Calculated volume per atom, density and minimum optical phonon frequency for 12 crystals that contain oxygen (SevenNet-l3i5, SevenNet 0.13.0). The mean atomic mass is not a calculated result but follows from the formula.

| crystal | structure | volume per atom (Å³) | density (g/cm³) | mean atomic mass (u) | min. optical phonon at Γ (cm⁻¹) |
|---|---|---|---|---|---|
| Si2GeSnO8 | Imm2 | 9.54 | 5.445 | 31 | -132.0 |
| Lu2YAl3O9 | Cmmm | 10.06 | 7.306 | 44 | -225.3 |
| MgNb2O6 | P4_2/mnm | 11.91 | 4.742 | 34 | -103.6 |
| HfTiTa2O8 | Cmmm | 11.95 | 8.295 | 60 | 76.4 |
| ScTaGe2O6 | Fm-3m | 12.95 | 5.992 | 47 | -289.6 |
| Sr2ZrRuO6 | Amm2 | 13.71 | 5.614 | 46 | -70.9 |
| Cr2MoO9 | Cmmm | 14.14 | 3.366 | 29 | -497.4 |
| Ba3MgNb2O9 | P-3m1 | 14.27 | 5.942 | 51 | 89.5 |
| ZrTiPb2O6 | Cm | 14.36 | 7.508 | 65 | 22.9 |
| WMoO6 | P4/n | 14.41 | 5.411 | 47 | -86.9 |
| Ca3HgO4 | P4/mmm | 14.42 | 5.539 | 48 | 77.3 |
| NbSb2PO10 | Pm | 14.48 | 4.321 | 38 | -193.5 |

In crystals whose minimum optical phonon frequency is higher, the mean atomic mass is mostly higher. MgNb2O6 goes against this: its minimum optical phonon frequency is higher than that of ScTaGe2O6 (-103.6 cm⁻¹ against -289.6 cm⁻¹), yet its mean atomic mass of 34 u is lower than the 47 u of ScTaGe2O6. Of all entries, Ba3MgNb2O9 shows the highest minimum optical phonon frequency (89.5 cm⁻¹) and Cr2MoO9 the lowest (-497.4 cm⁻¹).

Where the table shows a negative frequency, read it as imaginary. It indicates that the structure is unstable in this form. Bear in mind that some of these crystals exist only on paper. Calculations like these do not show whether they can be made.